Using PET-OMAD-S as implemented in UPET, the mean nearest-neighbour distance and surface energy of 13 films with (001) faces were calculated. The results are shown below.

```
crystal,crystal structure,film,mean nearest-neighbour distance (Å),surface energy (J/m²)
Ta2NbSi6(001),C222,19.7 Å,2.5596,2.288
Pt(001),fcc,9.9 Å,2.7275,2.061
ReP3(001),Pnma,10.3 Å,2.2406,2.049
SiO2(001),P4_32_12,8.8 Å,1.5920,2.014
NiSi(001),Pnma,13.8 Å,2.2605,1.977
FeNiSi2(001),P2_1,4.5 Å,2.2691,1.808
Ta2O5(001),C2/c,8.1 Å,1.8465,1.638
PtSn4(001),Ccce,9.6 Å,2.6756,0.772
GaIn2(001),I4/mmm,18.9 Å,3.0709,0.449
LaBi(001),rock salt,13.1 Å,3.2242,0.341
PbSe(001),rock salt,15.4 Å,2.9394,0.245
InBi(001),P4/nmm,9.7 Å,3.0535,0.235
CsI3(001),Pnma,10.1 Å,3.1153,0.080
```

Of all entries, CsI3(001) has the lowest surface energy at 0.080 J/m², and Ta2NbSi6(001) the highest at 2.288 J/m². Taken as a whole, the table shows a tendency for the mean nearest-neighbour distance to be smaller in crystals whose surface energy is higher. Pt(001) goes against this trend. Its surface energy is higher than that of Ta2O5(001), 2.061 J/m² against 1.638 J/m². Yet its mean nearest-neighbour distance is larger, 2.7275 Å against 1.8465 Å. Averaged over the 4 crystals that contain silicon, the surface energy is 2.022 J/m², compared with 0.874 J/m² for the rest.